# Crystals with the wurtzite structure: minimum optical phonon frequency, band gap and lattice parameter a

Calculated values of minimum optical phonon frequency, band gap and lattice parameter a are given for 8 crystals with the wurtzite structure. All calculations were carried out in CP2K at the revPBE+D3(BJ) level.

| crystal | min. optical phonon at Γ (cm⁻¹) | band gap (eV) | a (Å) |
|---|---|---|---|
| BN | 479.87 | 5.293 | 2.532 |
| BAs | 133.65 | 1.177 | 3.330 |
| AlSb | 44.29 | 1.139 | 4.302 |
| BP | 218.16 | 0.986 | 3.138 |
| GaN | 169.11 | 1.873 | 3.201 |
| ZnSe | 51.09 | 1.463 | 3.977 |
| ZnS | 63.92 | 2.347 | 3.778 |
| InSb | 20.71 | 0.000 | 4.601 |

At the upper end of the range of minimum optical phonon frequency lies BN with 479.87 cm⁻¹. At the lower end lies InSb with 20.71 cm⁻¹. Without a single exception, the ranking by lattice parameter a is the ranking by minimum optical phonon frequency turned around. Of the crystals listed, 3 contain boron. Their mean minimum optical phonon frequency is 277.23 cm⁻¹, against 69.82 cm⁻¹ for the remaining entries.